These are my PET-OMat-S results from UPET for 9 crystals of two elements, listing the mean nearest-neighbour distance and maximum zone-centre phonon frequency without LO shift of each.

```
crystal,structure,mean nearest-neighbour distance (Å),"max. phonon at Γ, no LO shift (cm⁻¹)"
AgPt3,Cu3Au type,2.83,186
PdIr3,Cu3Au type,2.75,201
WMo7,P2/m,2.74,254
Al5Mo3,P4/mmm,2.70,365
Fe3Pb,Fm-3m,2.67,205
AgMo,P4/mmm,2.67,198
CoNi3,Cu3Au type,2.48,275
PbO2,rutile,2.20,572
Mn4N,Pm-3m,2.03,613
```

The maximum zone-centre phonon frequency without LO shift and the mean nearest-neighbour distance run against each other fairly well: a higher maximum zone-centre phonon frequency without LO shift mostly means a smaller mean nearest-neighbour distance, with some exceptions. One case that doesn't fit is WMo7 compared with AgMo. The maximum zone-centre phonon frequency without LO shift of WMo7 is 254 cm⁻¹ and that of AgMo is 198 cm⁻¹, but the mean nearest-neighbour distance of WMo7 (2.74 Å) is larger than the 2.67 Å of AgMo. AgPt3 has the largest mean nearest-neighbour distance in the table at 2.83 Å, and Mn4N has the smallest mean nearest-neighbour distance at 2.03 Å.